**Point defects in crystals that contain tantalum: outward shift of the neighbours and density of states near the Fermi level**

We report here the outward shift of the neighbours and density of states near the Fermi level of 14 point defects in crystals that contain tantalum, each calculated with r2SCAN in VASP.

<table>
<tr><th>crystal</th><th>crystal structure</th><th>defect</th><th>mean outward shift of neighbours (Å)</th><th>DOS within 0.4 eV of the Fermi level (states/eV per atom)</th></tr>
<tr><td>TaNbIn2N4</td><td>P-6m2</td><td>In-on-Nb antisite, cell of 32 atoms</td><td>0.077</td><td>0.2</td></tr>
<tr><td>Zr2TaC3</td><td>P-3m1</td><td>Zr-on-Ta antisite, cell of 24 atoms</td><td>0.050</td><td>0.2</td></tr>
<tr><td>TaSiC2</td><td>R3m</td><td>Ta vacancy, cell of 27 atoms</td><td>0.093</td><td>0.2</td></tr>
<tr><td>HfTaC2</td><td>R-3m</td><td>C vacancy, cell of 27 atoms</td><td>0.084</td><td>0.2</td></tr>
<tr><td>TaNb2C3</td><td>I4/mmm</td><td>C-on-Nb antisite, cell of 30 atoms</td><td>0.035</td><td>0.3</td></tr>
<tr><td>ZrTa5C6</td><td>P-3m1</td><td>C vacancy (site 3 of 3), cell of 35 atoms</td><td>0.109</td><td>0.3</td></tr>
<tr><td>ZrTa2C3</td><td>I4/mmm</td><td>C vacancy (next to 2 Ta and 4 Zr), cell of 29 atoms</td><td>0.078</td><td>0.3</td></tr>
<tr><td>TiTaNb2C4</td><td>P2/m</td><td>Nb-on-Ti antisite, cell of 32 atoms</td><td>0.023</td><td>0.3</td></tr>
<tr><td>TiTaAl6</td><td>Cmmm</td><td>Ti-on-Ta antisite, cell of 32 atoms</td><td>-0.008</td><td>0.3</td></tr>
<tr><td>TiTaNbAl9</td><td>Fmm2</td><td>Al vacancy (next to 8 Al, 1 Nb, 2 Ta and 1 Ti), cell of 35 atoms</td><td>-0.022</td><td>0.4</td></tr>
<tr><td>TaWC2</td><td>Pmm2</td><td>W-on-Ta antisite, cell of 32 atoms</td><td>-0.031</td><td>0.5</td></tr>
<tr><td>ScTaGa2Pt2</td><td>Pmc2_1</td><td>Ga-on-Sc antisite, cell of 24 atoms</td><td>-0.037</td><td>0.6</td></tr>
<tr><td>TaWMo</td><td>I4mm</td><td>Ta vacancy, cell of 26 atoms</td><td>-0.034</td><td>0.6</td></tr>
<tr><td>TaV2</td><td>cubic Laves</td><td>V vacancy, cell of 23 atoms</td><td>-0.142</td><td>1.1</td></tr>
</table>

With few exceptions, the density of states near the Fermi level is lower where the outward shift of the neighbours is larger. For the C vacancy in ZrTa5C6 and the Zr-on-Ta antisite in Zr2TaC3, the trend does not hold: the outward shift of the neighbours is 0.109 Å for the C vacancy in ZrTa5C6 and 0.050 Å for the Zr-on-Ta antisite in Zr2TaC3, whereas the density of states near the Fermi level is 0.3 states/eV per atom and 0.2 states/eV per atom, respectively, so the density of states near the Fermi level of the C vacancy in ZrTa5C6 is higher. Separating the 8 crystals that contain carbon from the rest gives mean outward shifts of the neighbours of 0.055 Å and -0.028 Å, respectively.